# Calculated minimum direct gap and extinction coefficient at 589 nm of crystals that contain sulfur

For 10 crystals that contain sulfur, the minimum direct gap and extinction coefficient at 589 nm were computed with r2SCAN using VASP, and the results are collected in the following table. Mean atomic masses were derived from the formulas and are not outputs of the calculations.

\begin{tabular}{lrrrr}
\hline
crystal & structure & mean atomic mass (u) & minimum direct gap (eV) & extinction coefficient at 589 nm \\
\hline
MgGe2SeS2 & I4/mmm & 52.11 & 0.68 & 2.30 \\
ZnCu2GeS4 & I-42m & 49.17 & 0.79 & 0.61 \\
AlGa2Ag3S6 & P31c & 56.87 & 1.68 & 0.24 \\
CaAg2S2 & P-3m1 & 63.99 & 1.26 & 0.23 \\
AlCuS2 & R3m & 38.66 & 0.24 & 0.14 \\
AlAgS2 & Amm2 & 49.74 & 0.58 & 0.10 \\
AlCuS2 & P6\_3/mmc & 38.66 & 1.98 & 0.01 \\
LaSO & Cmce & 62.32 & 2.40 & 0.00 \\
BeS & P4\_2/mnm & 20.54 & 4.39 & 0.00 \\
ZnS & P6\_3mc & 48.72 & 2.76 & 0.00 \\
\hline
\end{tabular}

The minimum direct gaps roughly run against the extinction coefficients at 589 nm, with the smaller minimum direct gaps found mostly among the crystals of higher extinction coefficient at 589 nm. Compare ZnCu2GeS4 and AlCuS2 (R3m): the extinction coefficient at 589 nm is higher for ZnCu2GeS4 (0.61 against 0.14), whereas the minimum direct gap of ZnCu2GeS4 is larger (0.79 eV against 0.24 eV). This does not follow the tendency.